# Point defects in crystals that contain titanium and their calculated distance to the site's neighbours and density of states near the Fermi level

The distance to the site's neighbours and density of states near the Fermi level given below for 10 point defects in crystals that contain titanium come from calculations with r2SCAN in VASP.

\begin{tabular}{lrrrr}
\hline
crystal & crystal structure & defect & mean distance to neighbours (Å) & DOS within 0.4 eV of the Fermi level (states/eV per atom) \\
\hline
Ti2Cu & I4/mmm & Hf-doped, cell of 27 atoms & 2.8706 & 0.650 \\
TiN & rock salt & 25\% S & 2.2202 & 0.565 \\
TiTaSi4 & F222 & 16.7\% Sc & 2.7170 & 0.260 \\
HfTiC2 & R-3m & N-doped, cell of 28 atoms & 2.2487 & 0.139 \\
Hf5TiC2N4 & C2/m & 20\% Zr & 2.3049 & 0.276 \\
TiS2 & – & 25\% Ta, sheet & 2.4494 & 0.410 \\
Ti2Pd3 & Cmcm & 8.33\% Ag & 2.8591 & 0.774 \\
HfTi2N3 & P-3m1 & 25\% Mo & 2.2049 & 0.432 \\
Ti3NbO8 & Cmmm & In-doped, cell of 24 atoms & 2.1361 & 0.399 \\
TiTa2Nb3C6 & Pm & 8.33\% Cl & 2.5009 & 0.303 \\
\hline
\end{tabular}

The distance to the site's neighbours does not follow the density of states near the Fermi level in any evident way here. The mean distance to the site's neighbours is 2.2433 Å among the 3 crystals that contain nitrogen and 2.5403 Å among those that do not. At one end of the range sits Hf-doped Ti2Cu, whose distance to the site's neighbours is 2.8706 Å, and at the other end sits In-doped Ti3NbO8, with 2.1361 Å.